Calculated effective electron masses of crystals of space group P4/mmm

The table lists the effective electron masses of 13 crystals of space group P4/mmm, calculated with PBE in FLEUR MaX-R8.1. These calculations start from structures relaxed with another method, PBEsol. The mean atomic mass requires no calculation beyond the formula itself.

\begin{tabular}{lrr}
\hline
crystal & electron mass (mₑ) & mean atomic mass (u) \\
\hline
RbLiMgF4 & 0.573 & 27.5 \\
YAlN2 & 0.095 & 36.0 \\
TiGe2SnO6 & 0.286 & 40.8 \\
AlAg2F5 & 0.486 & 42.2 \\
LuYSc2O6 & 0.539 & 45.0 \\
SrCaSn2O6 & 0.215 & 46.1 \\
ScInN2 & 0.117 & 46.9 \\
Lu2ScAlO6 & 0.476 & 51.8 \\
Rb2PtCl4 & 0.945 & 72.5 \\
HfTiPb2O6 & 0.272 & 73.7 \\
HfSnPb2O6 & 0.286 & 80.8 \\
LiTl2BiCl6 & 0.203 & 83.7 \\
Tl2IBr & 0.319 & 153.9 \\
\hline
\end{tabular}

The mean atomic mass does not follow the effective electron mass in any clear way here. Of all entries, Rb2PtCl4 has the largest effective electron mass, 0.945 mₑ, and YAlN2 the smallest, 0.095 mₑ.